Maximum shift of a host atom and defect formation energy calculated for lithium interstitials

The table below gives the maximum shift of a host atom and defect formation energy of 16 lithium interstitials. All values were obtained from PET-OMAD-S calculations carried out in UPET.

| crystal | crystal structure | defect | max. shift of a host atom (Å) | defect formation energy (eV) |
|---|---|---|---|---|
| GaInSb2 | P-4m2 | Li interstitial, cell of 33 atoms | 0.066 | -0.7 |
| Li6ZnAg | R-3m | Li interstitial, cell of 33 atoms | 1.426 | 0.9 |
| GaP | rock salt | Li interstitial, cell of 33 atoms | 0.247 | -0.3 |
| Ga2SbP | R3m | Li interstitial, cell of 33 atoms | 0.077 | -0.4 |
| SnS2 | Fd-3m | Li interstitial, cell of 25 atoms | 0.033 | -2.1 |
| Li | R-3m | Li interstitial, +2% biaxial strain in the (111) plane, cell of 37 atoms | 1.067 | 0.7 |
| LiAu2 | CdI2 type | Li interstitial, +1.2% biaxial strain in the (0001) plane, cell of 28 atoms | 0.237 | 0.9 |
| Si14GePb | P-42m | Li interstitial, cell of 33 atoms | 0.088 | -0.1 |
| ZnGeAs2 | R3m | Li interstitial, cell of 29 atoms | 0.068 | -0.9 |
| Ga3InSb4 | P-43m | Li interstitial, cell of 33 atoms | 0.077 | -0.6 |
| InP | I-4m2 | Li interstitial, +2% biaxial strain in the (001) plane, cell of 33 atoms | 0.091 | -0.9 |
| Sn | diamond | Li interstitial, cell of 33 atoms | 0.077 | -0.6 |
| Cd2TeS | P3m1 | Li interstitial, −0.75% biaxial strain in the (0001) plane, cell of 37 atoms | 0.131 | -0.8 |
| YSc5N6 | P-3m1 | Li interstitial, cell of 37 atoms | 0.217 | 2.2 |
| SiC | wurtzite | Li interstitial, +1.5% biaxial strain in the (0001) plane, cell of 37 atoms | 0.094 | 1.0 |
| Si5GeSn6 | Cm | Li interstitial, cell of 25 atoms | 0.110 | -0.3 |

Of the crystals considered, the Li interstitial in YSc5N6 has the highest defect formation energy, at 2.2 eV, whereas the Li interstitial in SnS2, at -2.1 eV, has the lowest. Broadly speaking, the defect formation energy follows the maximum shift of a host atom: where one is larger, the other is usually higher. The comparison of the Li interstitial in GaP with the Li interstitial in SiC runs counter to this trend. Although the Li interstitial in GaP has the larger maximum shift of a host atom of the two (0.247 Å against 0.094 Å), its defect formation energy is lower (-0.3 eV against 1.0 eV). The Li interstitial in Cd2TeS also departs from the trend when compared with the Li interstitial in Ga2SbP, as it combines a larger maximum shift of a host atom (0.131 Å versus 0.077 Å) with a lower defect formation energy (-0.8 eV versus -0.4 eV). The 3 crystals that contain lithium have a mean defect formation energy of 0.8 eV, compared with -0.3 eV for the remainder. Only neutral defects are considered, and atoms are taken from or returned to the pure elements.